## Results for crystals of space group Fd-3m: density and mean nearest-neighbour distance

For this report I calculated the density and mean nearest-neighbour distance of 11 crystals of space group Fd-3m with PET-OMAD-S, using UPET, and the results are collected in the table. I did not calculate the mean atomic mass, since it can be worked out from the chemical formula alone.

```
crystal   mean atomic mass (u)  density (g/cm³)  mean nearest-neighbour distance (Å)
TaW                     182.39            18.34                                2.779
NbW                     138.37            13.92                                2.778
VW                      117.39            13.54                                2.654
CsW2Se6                 108.27             5.81                                2.645
Nb                       92.91             8.46                                2.839
La2Hf2O7                 67.89             7.96                                2.138
CsOs2O6                  67.71             7.78                                2.043
Cd2Os2O7                 65.21             9.10                                1.998
Ti2B                     35.51             4.18                                2.179
KAlO2                    24.52             2.53                                2.133
AlH3                      7.50             1.08                                1.721
```

Of all the crystals in the table, Nb has the largest mean nearest-neighbour distance (2.839 Å) and AlH3 the smallest (1.721 Å). In general I found that a higher mean atomic mass goes together with a larger mean nearest-neighbour distance, but not in every case. An example that breaks the pattern is NbW compared with Nb. Its mean atomic mass (138.37 u) is higher than that of Nb (92.91 u), and still its mean nearest-neighbour distance (2.778 Å) is smaller than the 2.839 Å of Nb. A further exception in my data is CsOs2O6 compared with Ti2B. Although the mean atomic mass of CsOs2O6 is higher (67.71 u, against 35.51 u for Ti2B), its mean nearest-neighbour distance is smaller, at 2.043 Å compared with 2.179 Å. I also looked at the series VW 2.654 Å, NbW 2.778 Å, TaW 2.779 Å. Here a single element is replaced by the next one down its group, and each replacement raises the mean nearest-neighbour distance.